Calculation setup: PET-OMat-S, code UPET. The table gives volume per atom and Poisson's ratio for 16 crystals that contain scandium.

```
crystal             volume per atom (Å³)  Poisson's ratio
Sc2Ga3InN6 (Pm)                     10.9            0.315
ScAl3Ga4N8 (Pm)                     11.7            0.265
YSc2GaN4 (Pmmm)                     12.0            0.255
YSc4N5 (C2/m)                       12.2            0.195
Sc2CN (R-3m)                        12.2            0.307
ScAlN2 (P3m1)                       12.6            0.326
Sc2AlN3 (Imm2)                      13.2            0.327
Sc3AlN4 (P-43m)                     13.6            0.336
Sc5InN6 (R32)                       13.9            0.301
ScTi2N (P6_3/mmc)                   15.3            0.299
Sc3CoCu2 (P-3m1)                    16.5            0.317
ScInPd2 (Heusler)                   17.9            0.376
ScHf3N (Cmcm)                       18.5            0.254
YSc3Pt4Bi4 (P-43m)                  23.8            0.281
Lu3Sc5S (P-62m)                     24.1            0.265
Sc3GeSn (Pm-3m)                     25.3            0.254
```

Volume per atom and Poisson's ratio show no clear relation in this table.